We calculated maximum shift of a host atom, defect formation energy and outward shift of the neighbours for 13 point defects in crystals that contain selenium with MACE-MPA-0 in MACE, and the results are collected in the table below.

| crystal | crystal structure | defect | max. shift of a host atom (Å) | defect formation energy (eV) | mean outward shift of neighbours (Å) |
|---|---|---|---|---|---|
| Cd4HgTe4Se | Imm2 | Hg-on-Cd antisite (next to 4 Te), cell of 30 atoms | 0.01 | 0.609 | 0.009 |
| Cd2SeS | R3m | Se-on-S antisite, cell of 28 atoms | 0.09 | −0.008 | 0.087 |
| ZnCd3Se4 | P-43m | Cd-on-Zn antisite, cell of 32 atoms | 0.17 | 0.154 | 0.169 |
| WTeSe | – | Se-on-Te antisite, sheet, cell of 36 atoms | 0.21 | −1.232 | −0.130 |
| Sb4Te3Se3 | – | Te vacancy (site 1 of 3), sheet, cell of 19 atoms | 0.24 | 1.068 | −0.011 |
| Sn2SeS | R-3m | Sn vacancy, cell of 27 atoms | 0.26 | 0.359 | 0.148 |
| Cd4SeS3 | P3m1 | Cd vacancy (site 2 of 4), cell of 31 atoms | 0.27 | 2.519 | −0.224 |
| Mg6Te2SeS3 | Pmm2 | S-on-Te antisite (site 2 of 2), cell of 24 atoms | 0.28 | −0.937 | −0.254 |
| Zr3Se2S4 | – | Se vacancy, sheet, cell of 26 atoms | 0.34 | 2.063 | 0.318 |
| LuTlSe2 | R-3m | Se vacancy, cell of 27 atoms | 0.49 | 3.301 | 0.195 |
| Ti5TlSe8 | C2/m | Ti vacancy (site 2 of 3), cell of 27 atoms | 0.73 | 2.185 | −0.047 |
| Na2SeO3 | P321 | Se vacancy, cell of 35 atoms | 0.99 | 7.196 | −0.540 |
| ScGa2InSe6 | P-3m1 | Ga-on-Sc antisite, cell of 40 atoms | 1.42 | 1.492 | 0.108 |

The Ga-on-Sc antisite in ScGa2InSe6 comes out on top for maximum shift of a host atom with 1.42 Å, while the Hg-on-Cd antisite in Cd4HgTe4Se sits at the bottom with 0.01 Å. Sorting by maximum shift of a host atom mostly sorts by defect formation energy as well: crystals with a larger maximum shift of a host atom generally show a higher defect formation energy. Compare the S-on-Te antisite in Mg6Te2SeS3 with the Hg-on-Cd antisite in Cd4HgTe4Se: the S-on-Te antisite in Mg6Te2SeS3 has the larger maximum shift of a host atom, 0.28 Å against 0.01 Å, and still its defect formation energy is lower, −0.937 eV against 0.609 eV. All defects here are neutral. Energies refer to atoms exchanged with the pure elements.